The table below lists the shear modulus, Poisson's ratio and maximum zone-centre phonon frequency without LO shift of 13 crystals of three elements, as calculated with HSE06 in the unnamed code. The mean atomic mass is included for reference. It is obtained from the formula, not from the calculations.

| crystal | structure | shear modulus (GPa) | mean atomic mass (u) | Poisson's ratio | max. phonon at Γ, no LO shift (cm⁻¹) |
|---|---|---|---|---|---|
| Lu3MgO | Pm-3m | 53.76 | 113 | 0.21 | 349.30 |
| La2CuAg | P4/mmm | 21.41 | 112 | 0.31 | 107.23 |
| Ta2Al3Rh | P6_3/mmc | 115.78 | 91 | 0.25 | 534.41 |
| GaRh5P | P4/mmm | 97.24 | 88 | 0.33 | 355.89 |
| Zr3WSi2 | Fmm2 | 118.61 | 86 | 0.21 | 393.81 |
| Ta2VN3 | R32 | 268.02 | 76 | 0.21 | 654.83 |
| ZrTaN2 | Pmma | 180.53 | 75 | 0.26 | 674.68 |
| InNi4Ge3 | Im-3m | 18.20 | 71 | 0.44 | 244.85 |
| LaAgO2 | R-3m | 26.49 | 70 | 0.38 | 573.39 |
| GaAgO2 | R-3m | 49.10 | 52 | 0.36 | 675.10 |
| GdGa3O6 | R3 | 73.64 | 46 | 0.32 | 699.31 |
| Al3Co4Si | R3 | 113.06 | 43 | 0.26 | 440.29 |
| Al5InP6 | C222 | 47.93 | 36 | 0.27 | 452.05 |

As a rule, the crystals with the higher shear modulus are those with the lower Poisson's ratio. ZrTaN2 and Lu3MgO run against this tendency. Although ZrTaN2 has the higher shear modulus (180.53 GPa, compared with 53.76 GPa for Lu3MgO), its Poisson's ratio of 0.26 is higher than the 0.21 of Lu3MgO. A mean Poisson's ratio of 0.35 is found for the 3 crystals that contain silver, compared with 0.28 for the rest.